**Crystals of space group R3: density and band gap**

Using PBE as implemented in CP2K, the density and band gap of 8 crystals of space group R3 were calculated. The results are shown below.

| crystal | density (g/cm³) | band gap (eV) |
|---|---|---|
| Ni4Si3Ge | 6.8 | 0.0 |
| Co3NiSi4 | 6.6 | 0.0 |
| Co3PdSi4 | 7.0 | 0.0 |
| Co3PtSi4 | 8.5 | 0.0 |
| K6NbVSe8 | 3.1 | 1.3 |
| LuAl2GaO6 | 6.4 | 3.9 |
| Sc3AlO6 | 3.9 | 4.3 |
| Mg2HfSiO6 | 5.7 | 4.8 |

Among these crystals, Co3PtSi4 has the highest density, at 8.5 g/cm³, and K6NbVSe8 the lowest, at 3.1 g/cm³. In general, the density tends to be lower where the band gap is larger, though not in every case.

Mg2HfSiO6 goes against this trend. Its band gap is larger than that of K6NbVSe8, 4.8 eV against 1.3 eV. Yet its density is higher, 5.7 g/cm³ against 3.1 g/cm³. For Co3NiSi4 6.6 g/cm³, Co3PdSi4 7.0 g/cm³, Co3PtSi4 8.5 g/cm³, where a single element moves down its group, the density rises from each crystal to the next. The 5 crystals that contain silicon have a mean density of 6.9 g/cm³, and the others one of 4.5 g/cm³.